## Calculated minimum direct gaps of crystals of four elements

Calculations with vdW-DF-cx in VASP 6.6.1 provided the minimum direct gaps of 7 crystals of four elements, which are listed in the table below. The crystal structures used in these calculations had previously been relaxed with PBE+D3(BJ). Unlike the other columns, the mean atomic mass is obtained from the formula rather than from the calculations.

\begin{tabular}{lrrr}
\hline
crystal & structure & mean atomic mass (u) & minimum direct gap (eV) \\
\hline
MgPbI2Br2 & Pmm2 & 107.52 & 2.50 \\
MgZnI2Br2 & Pmm2 & 83.88 & 2.49 \\
MgCdI2Br2 & Pmm2 & 91.72 & 2.35 \\
NaSbBr2Cl2 & Pm & 62.58 & 2.15 \\
WMoSe2S2 & Pm & 83.64 & 1.40 \\
HfTiN2Cl2 & P2\_1/m & 54.21 & 1.08 \\
GeSnSe2S2 & Pm & 68.90 & 0.30 \\
\hline
\end{tabular}

For most pairs of crystals, the one with the higher mean atomic mass also has the larger minimum direct gap. MgCdI2Br2 and MgZnI2Br2 run against this tendency. MgCdI2Br2 has the higher mean atomic mass of the two (91.72 u and 83.88 u), while its minimum direct gap is smaller (2.35 eV and 2.49 eV). Although the mean atomic mass of MgZnI2Br2 (83.88 u) is close to that of WMoSe2S2 (83.64 u), their minimum direct gap differs clearly: 2.49 eV against 1.40 eV. Averaged over the 4 crystals that contain bromine, the minimum direct gap is 2.37 eV. For the remaining crystals the mean is 0.93 eV.